# Shear modulus, mean nearest-neighbour distance and transverse speed of sound across crystals of space group P-1

Below are 15 crystals of space group P-1. For each one, the table gives shear modulus, mean nearest-neighbour distance and transverse speed of sound. The values come from MACE-MPA-0 calculations in MACE 0.3.16.

| crystal | shear modulus (GPa) | mean nearest-neighbour distance (Å) | transverse speed of sound (km/s) |
|---|---|---|---|
| Ba2NaCu2AgO4 | 13.29 | 2.07 | 1.6 |
| ZnAl3In | 12.54 | 2.74 | 1.6 |
| Ba2ZrHfAg4O8 | 26.83 | 2.15 | 2.1 |
| Ba3Sn2B6O16 | 31.49 | 1.63 | 2.6 |
| MgZnH4Se2O10 | 24.10 | 1.49 | 2.7 |
| ZrHfCoP | 66.50 | 2.48 | 2.7 |
| Y2Sc4As3Te3 | 43.28 | 2.80 | 2.8 |
| LiZnP2HO7 | 27.57 | 1.53 | 2.9 |
| Li3GaMo2As2O14 | 36.33 | 1.81 | 3.0 |
| Li3ScMo2As2O14 | 35.59 | 1.82 | 3.1 |
| MgZn2CoF8 | 40.99 | 2.04 | 3.1 |
| Nb2RuWO8 | 75.60 | 2.05 | 3.2 |
| Li4SnO4 | 40.26 | 1.98 | 3.4 |
| HfSi2SnO8 | 126.01 | 1.83 | 4.4 |
| TiSi2GeO8 | 157.19 | 1.80 | 5.8 |

Consider the 3 crystals that contain barium. On average their transverse speed of sound is 2.1 km/s. The remaining crystals average 3.2 km/s. As a rule, a higher shear modulus comes with a higher transverse speed of sound. The rule is not strict. The tendency does not hold for ZrHfCoP and Li3ScMo2As2O14. The shear modulus is 66.50 GPa for ZrHfCoP and 35.59 GPa for Li3ScMo2As2O14. The transverse speed of sound is 2.7 km/s for ZrHfCoP and 3.1 km/s for Li3ScMo2As2O14, so lower for ZrHfCoP.

These results say nothing about whether each crystal can be made. Some of them exist only on paper.